Below you will find density of states near the Fermi level and work function of 8 films that contain nitrogen. The numbers come from WC calculations run in SIESTA. Structural relaxation was done separately and earlier, with r2SCAN.

\begin{tabular}{lrrrr}
\hline
crystal & crystal structure & film & DOS within 0.2 eV of the Fermi level (states/eV per atom) & work function (eV) \\
\hline
HfTiN2(010) & Pmmn & 4.4 Å & 0.458 & 2.1 \\
NbN(10-10) & NiAs type & 7.5 Å & 0.472 & 3.9 \\
Nb2Cr2CN(110) & P4mm & 8.6 Å & 0.623 & 4.0 \\
Ta3CN2(010) & Amm2 & 9.0 Å & 0.520 & 4.3 \\
Ti3N2(0001) & R-3c & 9.5 Å & 0.861 & 4.3 \\
Ca2N(11-20) & R-3m & 8.9 Å & 0.261 & 1.2 \\
V3GeN(110) & Cmcm & 11.5 Å & 0.824 & 3.4 \\
ZrTiNbN3(110) & I4mm & 8.8 Å & 0.406 & 2.7 \\
\hline
\end{tabular}

In most cases a larger work function goes along with a higher density of states near the Fermi level. Ta3CN2(010) goes against this: its work function is larger than that of V3GeN(110) (4.3 eV against 3.4 eV), yet its density of states near the Fermi level is lower (0.520 states/eV per atom against 0.824 states/eV per atom).